For 7 crystals of space group Amm2 I calculated the effective hole mass, minimum direct gap and effective electron mass with PW91, running the calculations in GPAW. The table lists the results. All structures come from an earlier relaxation with PBE, and I used them as they were.

```
crystal     hole mass (mₑ)  minimum direct gap (eV)  electron mass (mₑ)
Ag4SeS                0.41                     0.73                 0.3
Na4SeS                0.49                     1.36                 0.2
Mg2Zn2SeS3            0.51                     2.07                 0.2
GeSnO3                1.80                     2.13                 0.4
ZrGeO3                0.87                     3.05                 0.6
HfGeO3                0.85                     3.06                 0.6
KLaHf2O6              1.40                     3.82                 0.8
```

On the whole, a larger minimum direct gap goes with a larger effective electron mass in this table. Mg2Zn2SeS3 has a larger minimum direct gap than Ag4SeS (2.07 eV against 0.73 eV), yet its effective electron mass is smaller (0.2 mₑ against 0.3 mₑ). The minimum direct gap ranges from 0.73 eV for Ag4SeS up to 3.82 eV for KLaHf2O6. The mean minimum direct gap comes to 1.39 eV over the 3 crystals that contain sulfur, and to 3.01 eV over all others.